### A table of elastic constant C44 and formation energy for crystals that contain tantalum

The values in the following table, the elastic constant C44 and formation energy of 18 crystals that contain tantalum, were obtained from rev-vdW-DF2 calculations in CP2K 2026.2.

| crystal | C44 (GPa) | formation energy (eV/atom) |
|---|---|---|
| HfTaC2 (P4/mmm) | 196.9 | −0.98 |
| TaW2Mo (F-43m) | 109.6 | −0.11 |
| TaPt2 (I4/mmm) | 97.5 | −0.78 |
| TaNbN (P4/nmm) | 88.5 | −0.91 |
| TaAs (I4_1md) | 82.4 | −0.50 |
| TaNbW2 (F-43m) | 65.7 | −0.07 |
| Ta3Nb (Fm-3m) | 60.4 | 0.01 |
| TaPd3 (Cu3Au type) | 55.8 | −0.34 |
| HfTaGe2 (P4/mmm) | 31.2 | −0.24 |
| TaNbS4 (P-6m2) | 19.2 | −1.30 |
| TaPtSnS6 (P3m1) | 16.2 | −0.73 |
| TaWTe4 (P-6m2) | 14.2 | −0.12 |
| HfTaSe4 (P-6m2) | 13.9 | −1.02 |
| TaMoS4 (P-6m2) | 12.4 | −1.19 |
| TaMoSe4 (P-6m2) | 11.8 | −0.73 |
| TaMoSe2S2 (P-6m2) | 11.4 | −0.98 |
| Ta3InC (Pm-3m) | 5.4 | −0.04 |
| TaCdSe2 (P-6m2) | 5.2 | −0.60 |

In this table, the formation energy and the elastic constant C44 show no clear relation to each other. The highest elastic constant C44 belongs to HfTaC2 (196.9 GPa) and the lowest to TaCdSe2 (5.2 GPa).